This table presents the effective hole mass and band gap of 6 crystals that contain sulfur. The values were computed with PBE using FLEUR. The crystal structures used in these calculations had previously been relaxed with PBEsol. The mean atomic mass given in the table is derived from the composition rather than from the calculations.

```
crystal      structure  hole mass (mₑ)  band gap (eV)  mean atomic mass (u)
CdHgS2           P-4m2           0.119          0.303                    94
MgPbSeS            R3m           0.297          0.771                    86
La8TeSe2SO8       C2/m           0.834          2.228                    78
CaSnS2            R-3m           0.299          1.220                    56
AlInS3        P6_3/mmc           0.810          1.206                    48
BaLi2S2          P-3m1           0.682          2.793                    43
```

A larger band gap is usually accompanied by a lower mean atomic mass in this table. An exception is La8TeSe2SO8 compared with AlInS3. Its band gap is larger: 2.228 eV versus 1.206 eV. Its mean atomic mass is higher: 78 u versus 48 u.